For 12 crystals that contain oxygen, the mean nearest-neighbour distance and density given here were calculated with PET-OMat-S+D3(BJ), using UPET 0.3.1. The mean atomic mass is included for reference. It is derived from the composition, not calculated.

| crystal | mean atomic mass (u) | mean nearest-neighbour distance (Å) | density (g/cm³) |
|---|---|---|---|
| Al2SiO5 (C2/c) | 20 | 1.787 | 3.9 |
| Mg3ZnO4 (Cmmm) | 25 | 2.104 | 4.4 |
| AlAsO4 (I-4) | 28 | 1.715 | 2.9 |
| NbVO5 (Cm) | 32 | 1.793 | 3.9 |
| Co3O4 (Fd-3m) | 34 | 1.922 | 6.0 |
| Nb2O5 (P2_1/m) | 38 | 1.866 | 4.9 |
| Zr3GeO8 (I-42m) | 40 | 1.954 | 5.9 |
| CaSn2O5 (C2/c) | 45 | 2.023 | 5.2 |
| SrZrO3 (Imma) | 45 | 2.178 | 5.4 |
| In2O3 (Ia-3) | 56 | 2.156 | 6.9 |
| ZrHfO4 (P2_1/m) | 56 | 2.065 | 8.3 |
| Ta3SbO10 (Pm) | 59 | 1.937 | 7.0 |

Crystals with a higher mean atomic mass tend, on the whole, to have a higher density as well. An exception is CaSn2O5 compared with Co3O4: its mean atomic mass is higher, 45 u against 34 u, yet its density, 5.2 g/cm³, is lower than the 6.0 g/cm³ of Co3O4. A larger volume per atom, 14.15 Å³ against 9.45 Å³, makes CaSn2O5 less dense than Co3O4, although the atoms of CaSn2O5 are heavier on average.